# Results for the Fermi velocity, net spin moment per atom and degree of spin polarisation near the Fermi level of crystals that contain tantalum

Using FLEUR and LDA (VWN), we determined the Fermi velocity, net spin moment per atom and degree of spin polarisation near the Fermi level of 6 crystals that contain tantalum. The table summarizes these results. The crystal structures had been relaxed with PBEsol before these calculations. Values of the mean atomic mass were taken from the formula of each crystal rather than from the calculations.

| crystal | mean Fermi velocity (×10⁵ m/s) | mean atomic mass (u) | net moment per atom (μB) | degree of spin polarisation (%) |
|---|---|---|---|---|
| TiTaSi (half-Heusler) | 2.5 | 86 | 0.7 | 24 |
| TaCoNiRu (Pmmm) | 2.8 | 100 | 0.2 | 2 |
| TaCoAgRu (Pmmm) | 2.6 | 112 | 0.2 | 57 |
| TaAlCoRu (Pmmm) | 3.0 | 92 | 0.1 | 22 |
| TaCo (WC type) | 2.7 | 120 | 0.3 | 12 |
| TaCoNiRu (F-43m) | 1.7 | 100 | 0.5 | 78 |

Of the crystals listed, TiTaSi had the largest net spin moment per atom (0.7 μB) and TaAlCoRu the smallest (0.1 μB). In general, a larger net spin moment per atom went together with a lower Fermi velocity, although not in every case. The tendency did not hold for TiTaSi compared with TaCoNiRu (F-43m): with a larger net spin moment per atom (0.7 μB against 0.5 μB), TiTaSi had a higher Fermi velocity, 2.5 ×10⁵ m/s against 1.7 ×10⁵ m/s.